Computed mean nearest-neighbour distance and density for crystals that contain mercury

The following 10 crystals that contain mercury are shown with mean nearest-neighbour distance and density. The calculations used Stillinger-Weber and were run in LAMMPS. The mean atomic mass is fixed by the formula. It is not an output of the calculations.

| crystal | mean nearest-neighbour distance (Å) | mean atomic mass (u) | density (g/cm³) |
|---|---|---|---|
| Zn3Hg3Te2Se3S (P31m) | 2.5068 | 110.17 | 6.862 |
| Cd2Hg3Te3Se2 (Cm) | 2.6815 | 136.73 | 7.249 |
| Hg4TeSe2S (P3m1) | 2.6186 | 140.00 | 8.135 |
| Zn2Cd2Hg2Se3S3 (Pm) | 2.4752 | 90.82 | 6.129 |
| ZnHg4Te4Se (I-4) | 2.6478 | 145.71 | 7.699 |
| CdHg4Te5 (Imm2) | 2.7979 | 155.28 | 7.639 |
| CdHgS2 (Cm) | 2.5298 | 94.28 | 6.266 |
| CdHg3Te2Se2 (Pm) | 2.6745 | 140.92 | 7.609 |
| Cd3HgTe3Se (Cm) | 2.7166 | 124.95 | 6.421 |
| Zn3HgSe2S2 (Amm2) | 2.4141 | 77.35 | 5.663 |

At 8.135 g/cm³, the density of Hg4TeSe2S is the highest here. The density of Zn3HgSe2S2, 5.663 g/cm³, is the lowest. In general, the higher the mean atomic mass, the higher the density. Compare CdHg4Te5 and Hg4TeSe2S. The mean atomic mass is higher for CdHg4Te5 (155.28 u) than for Hg4TeSe2S (140.00 u). The density is lower for CdHg4Te5 (7.639 g/cm³) than for Hg4TeSe2S (8.135 g/cm³). Although its atoms are heavier, CdHg4Te5 is less dense than Hg4TeSe2S. The volume per atom decides this. It is 33.755 Å³ for CdHg4Te5 and 28.576 Å³ for Hg4TeSe2S. Density equals mean atomic mass over volume per atom. Crystals that contain tellurium, 7 of them, have a mean density of 7.373 g/cm³. The remaining ones have a mean of 6.019 g/cm³.